For each of 12 films with (311) faces, the table gives the surface energy and mean nearest-neighbour distance as calculated with PET-OMat-S in UPET.

| crystal | crystal structure | film | surface energy (J/m²) | mean nearest-neighbour distance (Å) |
|---|---|---|---|---|
| Au(311) | fcc | 6.2 Å | 0.793 | 2.711 |
| Mg2Ge(311) | antifluorite | 13.4 Å | 1.042 | 2.679 |
| Fe3Pt(311) | Cu3Au type | 6.6 Å | 2.212 | 2.523 |
| GaFe3(311) | Cu3Au type | 6.5 Å | 2.147 | 2.459 |
| Co(311) | fcc | 13.8 Å | 2.604 | 2.439 |
| V(311) | bcc | 5.9 Å | 2.625 | 2.436 |
| Ni(311) | fcc | 11.5 Å | 2.456 | 2.429 |
| MnNi3(311) | Cu3Au type | 5.3 Å | 2.462 | 2.427 |
| Co3Rh(311) | Cu3Au type | 6.5 Å | 2.327 | 2.402 |
| Ni3Ge(311) | Cu3Au type | 6.4 Å | 1.992 | 2.388 |
| CoSi2(311) | fluorite | 8.0 Å | 1.875 | 2.295 |
| Ni3Si(311) | Cu3Au type | 6.3 Å | 2.242 | 2.281 |

Sorting by mean nearest-neighbour distance does not bring the surface energy into any clear order.